### Calculated degree of spin polarisation near the Fermi level, formation energy and maximum atomic spin moment of crystals with the cubic perovskite structure

For 7 crystals with the cubic perovskite structure, the table gives the degree of spin polarisation near the Fermi level, formation energy and maximum atomic spin moment as calculated with PBEsol in Quantum ESPRESSO.

| crystal | degree of spin polarisation (%) | formation energy (eV/atom) | max. spin moment of an atom (μB) |
|---|---|---|---|
| NiHgF3 | 11 | -1.204 | 1.7 |
| GaFeO3 | 21 | -0.948 | 2.2 |
| InFeO3 | 51 | -1.114 | 2.3 |
| YFeO3 | 68 | -2.325 | 2.1 |
| SrCoO3 | 74 | -1.827 | 1.8 |
| CaNiF3 | 81 | -2.176 | 1.1 |
| BaCrO3 | 99 | -2.405 | 1.6 |

Crystals with a higher degree of spin polarisation near the Fermi level tend to have a lower formation energy. The tendency does not hold for GaFeO3 and NiHgF3: the degree of spin polarisation near the Fermi level of GaFeO3 is higher (21 % against 11 %), but its formation energy, -0.948 eV/atom, is higher than that of NiHgF3, -1.204 eV/atom. Of the crystals listed, GaFeO3 has the highest formation energy, at -0.948 eV/atom, and BaCrO3 the lowest formation energy, at -2.405 eV/atom.